We calculated the density and volume per atom of 10 crystals that contain silicon with revPBE+D3(BJ) as implemented in VASP, and the values are collected in the table. The values of mean atomic mass were taken from the formulas and were not part of the computed results.

```
crystal   structure  density (g/cm³)  mean atomic mass (u)  volume per atom (Å³)
GaIr3Si2     P6/mmm             12.4                   117                  15.6
TiSi2          Fddd              4.4                    35                  13.2
SiO2       P4_12_12              2.5                    20                  13.1
WSi2         I4/mmm             10.2                    80                  13.0
MoSi2        I4/mmm              6.6                    51                  12.8
MoSi2        P6_222              6.6                    51                  12.8
NiSi2      fluorite              5.0                    38                  12.7
HfSiO4     I4_1/amd              6.9                    45                  10.8
Ni2Si          Pnma              7.7                    48                  10.4
SiC        wurtzite              3.3                    20                  10.2
```

With 12.4 g/cm³, GaIr3Si2 showed the highest density of all entries. At the other end, the density of SiO2 was 2.5 g/cm³. When the crystals were compared pairwise, the one with the higher mean atomic mass usually also had the higher density. For MoSi2 (I4/mmm) and HfSiO4, the relation was reversed: MoSi2 (I4/mmm) had the higher mean atomic mass (51 u, compared with 45 u), yet its density (6.6 g/cm³) was lower than that of HfSiO4 (6.9 g/cm³). MoSi2 (I4/mmm) has heavier atoms than HfSiO4 but is still less dense. The reason is that its atoms take up more room, at 12.8 Å³ per atom compared with 10.8 Å³.